## Results for crystals of three elements: volume per atom, shear modulus and density

The following table holds the volume per atom, shear modulus and density of 12 crystals of three elements. Each value was obtained from an optB88-vdW calculation in SIESTA 5.4.2.

| crystal | structure | volume per atom (Å³) | shear modulus (GPa) | density (g/cm³) |
|---|---|---|---|---|
| Mg3ZnO4 | R-3m | 9.74 | 103.1 | 4.31 |
| TiMnCo2 | Heusler | 12.37 | 74.7 | 7.41 |
| SrCuO2 | P4/mmm | 13.57 | 68.0 | 5.60 |
| NaNbSe2 | P6_3/mmc | 20.89 | 42.6 | 5.44 |
| Rb2Sn2O5 | P4/mmm | 17.12 | 31.1 | 5.26 |
| MoTeSe | P-6m2 | 24.16 | 31.0 | 6.93 |
| GaInAs2 | P-4m2 | 26.91 | 28.8 | 5.16 |
| PdPtS2 | R3m | 18.09 | 26.1 | 8.39 |
| TaPtSe4 | P-3m1 | 23.12 | 23.6 | 8.28 |
| CdAsSe3 | R-3 | 25.92 | 16.0 | 5.44 |
| TaBiBr8 | P2/m | 31.81 | 9.2 | 5.37 |
| RbZnCl3 | P6_3/mmc | 25.54 | 7.2 | 3.34 |

Of all crystals in the table, Mg3ZnO4 has the highest shear modulus, at 103.1 GPa. The lowest shear modulus belongs to RbZnCl3, at 7.2 GPa. Crystals with a higher shear modulus tend to have a smaller volume per atom. Compare MoTeSe with PdPtS2. The shear modulus is 31.0 GPa for MoTeSe and 26.1 GPa for PdPtS2. The volume per atom, however, is 24.16 Å³ for MoTeSe and 18.09 Å³ for PdPtS2, so it is larger for MoTeSe. The 3 crystals that contain oxygen have a mean shear modulus of 67.4 GPa. The others average 28.8 GPa.